**Computed electron affinity, minimum direct gap and ionisation energy of films with (001) faces**

Using GPAW at the HSE06@PBE level, we obtain the electron affinity, minimum direct gap and ionisation energy of 14 films with (001) faces, listed in the table. We take the crystal structures as relaxed with r2SCAN and do not relax them again.

| crystal | crystal structure | film | electron affinity (eV) | minimum direct gap (eV) | ionisation energy (eV) |
|---|---|---|---|---|---|
| YN(001) | rock salt | 7.3 Å | 2.40 | 1.5 | 3.9 |
| Sr2PdO3(001) | Immm | 19.1 Å | 2.08 | 2.2 | 4.0 |
| Ag4WO4(001) | I4/mmm | 4.8 Å | 3.47 | 2.9 | 6.4 |
| SiO2(001) | C2/c | 13.7 Å | 4.07 | 4.0 | 8.1 |
| MgS(001) | rock salt | 12.9 Å | 2.35 | 4.2 | 6.2 |
| TaInO4(001) | P2/c | 10.4 Å | 3.49 | 4.5 | 8.0 |
| HfO2(001) | P4_2/mnm | 8.0 Å | 1.66 | 4.8 | 6.4 |
| MgO(001) | rock salt | 8.4 Å | 1.35 | 5.2 | 6.5 |
| PbF2(001) | Pnma | 11.5 Å | 1.72 | 5.9 | 7.3 |
| ZrGeO4(001) | I4_1/a | 7.9 Å | 2.97 | 5.9 | 8.7 |
| CsReO4(001) | I4_1/amd | 7.3 Å | 2.44 | 6.0 | 8.4 |
| NaCl(001) | rock salt | 8.4 Å | 1.37 | 6.4 | 7.7 |
| MgF2(001) | rutile | 7.5 Å | 1.45 | 8.2 | 9.6 |
| NaBF4(001) | Cmcm | 13.7 Å | 1.03 | 10.3 | 11.1 |

NaBF4(001) gives the highest ionisation energy, 11.1 eV. At the other end, YN(001) gives 3.9 eV. In most cases a larger minimum direct gap comes with a higher ionisation energy. A case that does not fit is the comparison of MgO(001) (minimum direct gap 5.2 eV, ionisation energy 6.5 eV) with SiO2(001) (minimum direct gap 4.0 eV, ionisation energy 8.1 eV), where the larger minimum direct gap is accompanied by a lower ionisation energy. Grouping the 3 crystals that contain fluorine gives a mean ionisation energy of 9.3 eV. Outside this group the mean is 6.8 eV.